### Calculated minimum direct gaps for crystals that contain oxygen

Listed here are 16 crystals that contain oxygen together with their minimum direct gaps. The values come from mBJ calculations run in VASP. All geometries had been relaxed with PBEsol prior to the calculations reported here. The mean atomic mass in the table follows from the chemical formula alone.

| crystal | structure | minimum direct gap (eV) | mean atomic mass (u) |
|---|---|---|---|
| LuPO4 | P6_222 | 8.6 | 45.0 |
| LuYO3 | R3c | 6.7 | 62.4 |
| ZrHf3O8 | P1 | 5.2 | 62.9 |
| CaAlInO4 | R3m | 4.5 | 35.1 |
| Li2ZrTeO6 | R3 | 4.4 | 32.9 |
| Mg2GeSnO6 | R3 | 4.2 | 33.6 |
| CdH2O2 | Cm | 4.1 | 29.3 |
| ZnSnO3 | R-3 | 3.4 | 46.4 |
| HfTi3O8 | C222 | 3.3 | 37.5 |
| SrTiO3 | cubic perovskite | 3.3 | 36.7 |
| WO3 | ReO3 type | 2.6 | 58.0 |
| HfTeO4 | Cmmm | 2.6 | 61.7 |
| Zr2HfGeO8 | P-4m2 | 2.5 | 46.8 |
| KLaZr2O6 | Fm-3m | 2.4 | 45.6 |
| AlInCu2O4 | C2/m | 1.5 | 41.6 |
| TaNbAg2O6 | P4/m | 1.4 | 58.6 |

Knowing the mean atomic mass of a crystal here says little about its minimum direct gap. The minimum direct gap ranges from 1.4 eV for TaNbAg2O6 to 8.6 eV for LuPO4.